The 10 crystals of four elements considered here were each calculated with optB88-vdW, using VASP, and their effective electron mass and band gap are collected in the table. Prior to these calculations, all structures were relaxed with PBEsol.

```
crystal             electron mass (mₑ)  band gap (eV)
LaYAl2O6 (P4/mmm)                 0.54            3.3
LuScSi2O7 (C2)                    2.20            4.8
HfCdB2O6 (R-3)                    0.60            4.1
NaInPI (R3m)                      0.37            0.8
Ga2Tl2Te3Se (Fmm2)                0.37            0.3
Ga2InBiO6 (R3)                    0.43            1.7
LiInPI (R3m)                      0.42            0.7
LaNbSn2O6 (Fm-3m)                 0.27            1.3
RbAgB2F8 (Amm2)                   0.89            3.6
Ca2LaNbO6 (Fm-3m)                 0.70            3.0
```

Crystals with a larger band gap tend to have a larger effective electron mass as well, although the trend is not without exceptions. LaNbSn2O6 and LiInPI go against this tendency. LaNbSn2O6 has the larger band gap of the two (1.3 eV against 0.7 eV). Yet its effective electron mass is smaller: 0.27 mₑ against 0.42 mₑ. Of all entries, LuScSi2O7 has the largest effective electron mass and LaNbSn2O6 the smallest effective electron mass, at 2.20 mₑ and 0.27 mₑ respectively.

Calculations of this kind do not establish whether all of these crystals can be made, and some of them exist only on paper.